## Table of change in volume per atom and substitution energy for gallium-doped crystals that contain silicon

For 11 gallium-doped crystals that contain silicon, we calculated the change in volume per atom and substitution energy with r2SCAN, using VASP, and gathered the results in the table.

```
crystal     crystal structure                      defect  change in volume (%)  substitution energy (eV)
Si3Sn                   P-4m2  Ga-doped, cell of 32 atoms                 -1.49                     -0.10
Si10GeSn5                  P2  Ga-doped, cell of 32 atoms                 -1.41                     -0.10
SiGe2SnO8                C2/m  Ga-doped, cell of 48 atoms                 -1.08                      0.78
Cu2HgSiS4              Pmn2_1  Ga-doped, cell of 32 atoms                 -0.49                      0.08
Ru4Si3Ge                   R3  Ga-doped, cell of 32 atoms                 -0.08                     -0.17
Si                       Ia-3  Ga-doped, cell of 32 atoms                  0.08                      0.42
Pd2Si                   P-62m  Ga-doped, cell of 27 atoms                  0.60                     -0.02
ZrTiPt2Si2             Pmn2_1  Ga-doped, cell of 24 atoms                  0.73                      0.74
MoSi4C5                  P3m1  Ga-doped, cell of 40 atoms                  0.93                      1.09
SiGeO4                P-42_1m  Ga-doped, cell of 24 atoms                  1.11                      1.25
SrSiO3       cubic perovskite  Ga-doped, cell of 40 atoms                  2.76                      2.95
```

No crystal in the table exceeds the change in volume per atom of Ga-doped SrSiO3, at 2.76 %, and none falls below that of Ga-doped Si3Sn, at -1.49 %. Look down the table and a trend appears: crystals whose change in volume per atom is larger usually have a substitution energy that is higher.

Not every crystal fits. Ga-doped Pd2Si has a change in volume per atom of 0.60 % and Ga-doped SiGe2SnO8 one of -1.08 %, so the change in volume per atom of Ga-doped Pd2Si is larger. Yet the substitution energy of Ga-doped Pd2Si is lower: -0.02 eV against 0.78 eV. Split the table in two. The 3 crystals that contain tin average -1.33 % in change in volume per atom, the others 0.70 %.

These are neutral defects, and any atom added or removed is exchanged with its pure element.